Crystals that contain mercury and their calculated minimum optical phonon frequency and mean nearest-neighbour distance

We used UPET 0.3.1 with PET-OMAD-S to calculate the minimum optical phonon frequency and mean nearest-neighbour distance of 8 crystals that contain mercury, and the table summarizes what came out.

```
crystal   structure  min. optical phonon at Γ (cm⁻¹)  mean nearest-neighbour distance (Å)
MgAgHgSn      F-43m                            63.44                                 3.00
BaHg2AsP       P4mm                            24.21                                 2.78
AgHgS          Cmcm                           -40.04                                 2.52
Cu3Hg3P4      P-43m                           -84.73                                 2.50
SrHg4S5        R-3m                          -127.07                                 2.76
HgPb3Se4        R3m                           -25.04                                 2.79
SrCaHg2     Heusler                            49.65                                 3.31
ZnHg        WC type                            77.13                                 2.78
```

There is a general tendency for the minimum optical phonon frequency to be higher where the mean nearest-neighbour distance is larger. SrCaHg2 and ZnHg run against this tendency. Although the mean nearest-neighbour distance of SrCaHg2 is larger, 3.31 Å as against 2.78 Å, its minimum optical phonon frequency (49.65 cm⁻¹) is lower than that of ZnHg (77.13 cm⁻¹). ZnHg stands out with the highest minimum optical phonon frequency, 77.13 cm⁻¹, whereas the lowest value, -127.07 cm⁻¹, is found for SrHg4S5. The table lists phonon frequencies, where a negative value marks an imaginary mode. Such a mode shows that the structure as given is not stable.